# Point defects in crystals that contain zinc: outward shift of the neighbours, defect formation energy and maximum shift of a host atom

For each of 10 point defects in crystals that contain zinc, the file records the outward shift of the neighbours, defect formation energy and maximum shift of a host atom as calculated with PBEsol using VASP.

| crystal | crystal structure | defect | mean outward shift of neighbours (Å) | defect formation energy (eV) | max. shift of a host atom (Å) |
|---|---|---|---|---|---|
| Zn2AlGa3O8 | R-3m | Al-on-Ga antisite, cell of 28 atoms | -0.057 | -2.92 | 0.1 |
| ZnPt3 | Cu3Au type | Pt-on-Zn antisite, cell of 32 atoms | 0.011 | 0.00 | 0.0 |
| ZnHgSeSO8 | Pm | O vacancy (site 6 of 6), cell of 23 atoms | -0.213 | 0.99 | 0.5 |
| Ca2ZnN2 | I4/mmm | Zn-on-Ca antisite, cell of 25 atoms | -0.073 | 3.01 | 0.1 |
| Zn3CdSn2O8 | Imm2 | O vacancy (next to 1 Cd, 1 Sn and 2 Zn), cell of 27 atoms | -0.084 | 3.21 | 0.4 |
| ZnAlGaO4 | R3m | O vacancy (next to 1 Ga and 3 Zn), cell of 27 atoms | -0.112 | 3.62 | 0.4 |
| Na2Zn2O3 | P2_1/c | O vacancy (6-fold site), cell of 27 atoms | -0.515 | 3.99 | 0.5 |
| Zn4Si3GeN8 | P1 | Zn vacancy (site 1 of 4), cell of 31 atoms | 0.122 | 5.06 | 0.2 |
| Ba2ZnWO6 | Fm-3m | O vacancy, cell of 39 atoms | -0.372 | 5.31 | 0.7 |
| MgZn3O4 | Pmm2 | Mg vacancy, −1% biaxial strain in the (001) plane, cell of 31 atoms | 0.188 | 8.09 | 0.2 |

On the whole, outward shift of the neighbours and maximum shift of a host atom move in opposite directions: where the outward shift of the neighbours is larger, the maximum shift of a host atom tends to be smaller. One counter-example is the Zn vacancy in Zn4Si3GeN8, whose outward shift of the neighbours of 0.122 Å is larger than the -0.057 Å of the Al-on-Ga antisite in Zn2AlGa3O8. Even so, its maximum shift of a host atom is larger, at 0.2 Å compared with 0.1 Å. The Mg vacancy in MgZn3O4 and the Pt-on-Zn antisite in ZnPt3 also run against the trend. At 0.188 Å, the outward shift of the neighbours of the Mg vacancy in MgZn3O4 is larger than that of the Pt-on-Zn antisite in ZnPt3, which is 0.011 Å. Even so, the Mg vacancy in MgZn3O4 has the larger maximum shift of a host atom: 0.2 Å, compared with 0.0 Å for the Pt-on-Zn antisite in ZnPt3. The mean outward shift of the neighbours is -0.166 Å for the 7 crystals that contain oxygen and 0.020 Å for those that do not. At 0.188 Å, the outward shift of the neighbours of the Mg vacancy in MgZn3O4 is the largest in the table, whereas that of the O vacancy in Na2Zn2O3, at -0.515 Å, is the smallest. All defects are neutral, and their energies refer to atoms exchanged with the pure elements.